## Band gap, surface energy and electron affinity of films that contain phosphorus: calculated values

The values in the table are the band gap, surface energy and electron affinity of 7 films that contain phosphorus, each calculated with PBEsol in Quantum ESPRESSO 7.5.

```
crystal	crystal structure	film	band gap (eV)	surface energy (J/m²)	electron affinity (eV)
Ga3SbAsP(11-20)	P3m1	6.1 Å	0.162	0.644	4.84
Al2GaP2N(100)	Imm2	9.0 Å	0.823	0.950	4.40
Al2Ga3Sb4P(100)	Imm2	8.5 Å	0.348	0.612	4.32
GaInAsP(010)	Pm	10.2 Å	0.933	0.648	4.14
Ga2InAs2P(100)	Imm2	4.0 Å	1.416	0.545	3.83
AlGaIn3P5(010)	Imm2	4.0 Å	1.590	0.635	3.81
AlGaIn2P4(010)	Cm	4.0 Å	1.930	0.593	3.81
```

The mean electron affinity was 3.90 eV for the 4 crystals that contain indium and 4.52 eV for the remainder. Where the band gap was larger, the electron affinity was usually smaller. Not every pair followed this tendency. Al2GaP2N(100) had the larger band gap (0.823 eV against 0.348 eV for Al2Ga3Sb4P(100)), yet its electron affinity was larger: 4.40 eV against 4.32 eV.